Using the unnamed code with r2SCAN, the transverse speed of sound and basal-plane phonon-limited resistivity at 300 K were calculated for 14 crystals of space group P3m1. The table shows the results.

| crystal | transverse speed of sound (km/s) | basal-plane phonon-limited resistivity at 300 K (μΩ cm) |
|---|---|---|
| AlNiRh | 3.284 | 8 |
| VMoC | 4.487 | 14 |
| WMoB | 3.670 | 14 |
| WMoC | 3.530 | 17 |
| TaNbSi | 2.068 | 19 |
| ZrNbSi | 2.639 | 20 |
| HfNbSi | 2.363 | 23 |
| TaNbGe | 1.857 | 24 |
| TaVC | 3.397 | 25 |
| ZrWN | 3.257 | 27 |
| TiNbB | 3.469 | 28 |
| ZrNbN | 3.816 | 36 |
| ZrHfCN | 3.903 | 38 |
| NbMoN | 3.113 | 45 |

Sorting by transverse speed of sound does not bring the basal-plane phonon-limited resistivity at 300 K into any recognisable order for this set. Take AlNiRh (transverse speed of sound 3.284 km/s, basal-plane phonon-limited resistivity at 300 K 8 μΩ cm) and ZrWN (transverse speed of sound 3.257 km/s, basal-plane phonon-limited resistivity at 300 K 27 μΩ cm): nearly the same transverse speed of sound, but clearly different basal-plane phonon-limited resistivity at 300 K.